## Screening of crystals of four elements: densities of states near the Fermi level

Listed below are the densities of states near the Fermi level of 7 crystals of four elements, as obtained from calculations at the LDA level with CP2K 2026.2. The crystal structures used in these calculations had previously been relaxed with PBE+D3(BJ). The mean atomic mass given in the table is not a calculated quantity. It follows directly from the chemical formula.

| crystal | DOS within 0.2 eV of the Fermi level (states/eV per atom) | mean atomic mass (u) |
|---|---|---|
| Al2B2PN3 (P3m1) | 0.069 | 18.57 |
| Al2B2AsN3 (P3m1) | 0.076 | 24.07 |
| Al2B2SbN3 (P3m1) | 0.090 | 29.92 |
| AlGaB2N4 (P3m1) | 0.343 | 21.79 |
| ScAlB2N4 (P3m1) | 0.440 | 18.70 |
| ZnAg2SiO4 (P-3m1) | 0.460 | 46.65 |
| VSn2Te3Se3 (P3m1) | 0.886 | 100.90 |

VSn2Te3Se3 shows the highest density of states near the Fermi level in the set, 0.886 states/eV per atom, while the lowest density of states near the Fermi level, 0.069 states/eV per atom, is found for Al2B2PN3. A positive relation between mean atomic mass and density of states near the Fermi level is apparent. Crystals whose mean atomic mass is higher generally have a higher density of states near the Fermi level, though not in every case. One departure from the trend concerns Al2B2AsN3 and ScAlB2N4. With 24.07 u against 18.70 u, Al2B2AsN3 has the higher mean atomic mass, but its density of states near the Fermi level (0.076 states/eV per atom) is lower than that of ScAlB2N4 (0.440 states/eV per atom). In the sequence Al2B2PN3 0.069 states/eV per atom, Al2B2AsN3 0.076 states/eV per atom, Al2B2SbN3 0.090 states/eV per atom, only one element changes, descending one group of the periodic table, and each step raises the density of states near the Fermi level.